### Longitudinal speed of sound and transverse speed of sound across crystals that contain cobalt

For 19 crystals that contain cobalt, the table gives longitudinal speed of sound and transverse speed of sound. Everything in it was computed with MACE-MPA-0 in MACE.

```
crystal,longitudinal speed of sound (km/s),transverse speed of sound (km/s)
FeCoNi6 (Pmm2),6.2,3.307
VCoAs2 (Pmn2_1),5.5,3.082
Al4CoPtRh2 (P4/mmm),5.8,2.878
CoCuAgIr (P3m1),4.3,2.137
Al2Co9Ge (P4/mmm),5.5,2.608
Al4CoPd4 (Cm),5.1,2.539
Al3CoNi4Si2 (Amm2),6.4,2.904
Co2NiPt (C2/m),5.3,2.860
Mn2FeCo2 (I4/mmm),5.6,3.233
CoNiCu2 (Pmm2),5.3,2.808
MnCo5NiPt (Immm),5.5,3.095
Co6SiGeSn (P-6),5.1,2.315
CoNi2Ge6 (Immm),4.9,2.324
CoNiPtSi6 (P3m1),5.9,2.486
CoNiRu (Pmm2),6.2,3.425
Mn2GaCo4Sn (R-3m),5.6,3.019
NbCoIrRu (Pmmm),5.9,3.108
ZnCoRuGe (F-43m),5.4,2.632
TiCo3Rh3Mo (P-4m2),6.3,3.428
```

As a rule, a higher longitudinal speed of sound goes along with a higher transverse speed of sound in this table, though it doesn't hold for every pair. It doesn't hold for CoNiPtSi6 and VCoAs2. With 5.9 km/s against 5.5 km/s, CoNiPtSi6 has the higher longitudinal speed of sound of the two, yet its transverse speed of sound (2.486 km/s) is lower than that of VCoAs2 (3.082 km/s). A further case is Al3CoNi4Si2 versus Mn2FeCo2: with 6.4 km/s against 5.6 km/s, Al3CoNi4Si2 has a higher longitudinal speed of sound, but with 2.904 km/s against 3.233 km/s, its transverse speed of sound is lower. The mean transverse speed of sound is 2.470 km/s among the 4 crystals that contain germanium and 2.954 km/s among the remaining ones.